### Bulk modulus, band gap, Poisson's ratio and longitudinal speed of sound of crystals that contain oxygen

This table holds calculated bulk modulus, band gap, Poisson's ratio and longitudinal speed of sound for 10 crystals that contain oxygen. The method was PBEsol, run in VASP 6.6.1.

```
crystal           bulk modulus (GPa)  band gap (eV)  Poisson's ratio  longitudinal speed of sound (km/s)
Al2O3 (R3m)                   223.84          4.069            0.284                              10.034
Ga2O3 (R-3c)                  218.86          2.670            0.311                               7.349
CuO (rock salt)               207.26          0.000            0.406                               6.016
CdTiO3 (R3c)                  150.08          2.466            0.311                               6.199
Sr2BiSbO6 (C2/m)              131.52          2.002            0.341                               5.345
ZnSiO3 (R-3c)                 125.73          2.400            0.351                               6.393
La2SnPbO6 (R-3)                93.40          2.345            0.308                               4.502
Ba4SO3 (Pm-3m)                 62.75          1.798            0.273                               4.447
BaCa3Sb2O (I4mm)               41.62          0.642            0.239                               4.151
K3AuO (Pm-3m)                  21.31          0.476            0.252                               3.134
```

Here longitudinal speed of sound and band gap mostly rise together. A higher longitudinal speed of sound usually comes with a larger band gap. CuO is an exception. Its longitudinal speed of sound is higher than that of Ba4SO3 (6.016 km/s against 4.447 km/s). Yet its band gap is smaller: 0.000 eV against 1.798 eV. Al2O3 has the largest band gap in the table, at 4.069 eV. CuO has the smallest band gap, at 0.000 eV.